For 8 crystals that contain hydrogen we computed the refractive index and effective electron mass at the PBE+D3(BJ) level in VASP 6.6.1. The results are given in the following table.

| crystal | structure | long-wavelength refractive index | electron mass (mₑ) |
|---|---|---|---|
| NaH2N | P4_2/ncm | 1.718 | 0.38 |
| KH2N | P4_2/ncm | 1.687 | 0.41 |
| AlHO2 | Cmc2_1 | 1.704 | 0.43 |
| CaH2O2 | P-3m1 | 1.653 | 0.48 |
| LiH2N | P4_2/ncm | 1.740 | 0.53 |
| Na2CaH2Cl2 | P4/mmm | 1.596 | 0.62 |
| LiHO | P4/nmm | 1.540 | 0.68 |
| Cs2CaH2Cl2 | P4/mmm | 1.637 | 1.10 |

Looking at the refractive index, LiH2N comes out on top with 1.740, and LiHO comes last with 1.540. As a rule of thumb for this table, the larger the effective electron mass, the lower the refractive index, although the trend is not strict. The trend does not hold for LiH2N and KH2N. The effective electron mass is 0.53 mₑ for LiH2N and 0.41 mₑ for KH2N, while the refractive index is 1.740 for LiH2N, which is higher than the 1.687 of KH2N. On average, the refractive index is 1.715 for the 3 crystals that contain nitrogen and 1.626 for all others.